### Minimum direct gap and surface energy for films with (110) faces that contain selenium

For 11 films with (110) faces that contain selenium we ran PBE calculations in GPAW 26.7.0. The table shows the resulting minimum direct gap and surface energy.

| crystal | crystal structure | film | minimum direct gap (eV) | surface energy (J/m²) |
|---|---|---|---|---|
| BaSe(110) | rock salt | 9.4 Å | 2.085 | 0.57 |
| BeSe(110) | zinc blende | 14.6 Å | 2.898 | 0.50 |
| GePbSe2(110) | P4/mmm | 9.0 Å | 0.514 | 0.15 |
| InCuSe2(110) | I-42d | 4.1 Å | 1.181 | 0.26 |
| SnPb3Te3Se(110) | P4/mmm | 6.4 Å | 0.906 | 0.08 |
| MgSe(110) | rock salt | 11.7 Å | 1.196 | 0.68 |
| ZrSnSe4(110) | Imma | 8.2 Å | 0.401 | 0.22 |
| SiSe2(110) | I-42d | 10.0 Å | 1.944 | 0.45 |
| InAgSe2(110) | I-42d | 8.8 Å | 1.006 | 0.27 |
| YPbPSe(110) | P4/mmm | 8.9 Å | 0.326 | 0.38 |
| Sb4Te3Se3(110) | C2/m | 14.0 Å | 0.640 | 0.16 |

- If you compare pairs of crystals, the one with the larger minimum direct gap mostly also has the higher surface energy.
- Not every pair follows this. For SnPb3Te3Se(110) the minimum direct gap is 0.906 eV and the surface energy is 0.08 J/m². For YPbPSe(110) they are 0.326 eV and 0.38 J/m². So the larger minimum direct gap here comes with the lower surface energy.
- Likewise, BeSe(110) and MgSe(110) do not follow the pattern. Although the minimum direct gap of BeSe(110) (2.898 eV) is larger than that of MgSe(110) (1.196 eV), the surface energy of BeSe(110) (0.50 J/m²) is lower than that of MgSe(110) (0.68 J/m²).
- Among these crystals, MgSe(110) has the highest surface energy (0.68 J/m²) and SnPb3Te3Se(110) the lowest (0.08 J/m²).
- Averaged over the 3 crystals that contain lead, the surface energy is 0.20 J/m², compared with 0.39 J/m² for the rest.
- Compare InCuSe2(110) and MgSe(110). Their minimum direct gap is close (1.181 eV versus 1.196 eV), while their surface energy is not (0.26 J/m² versus 0.68 J/m²).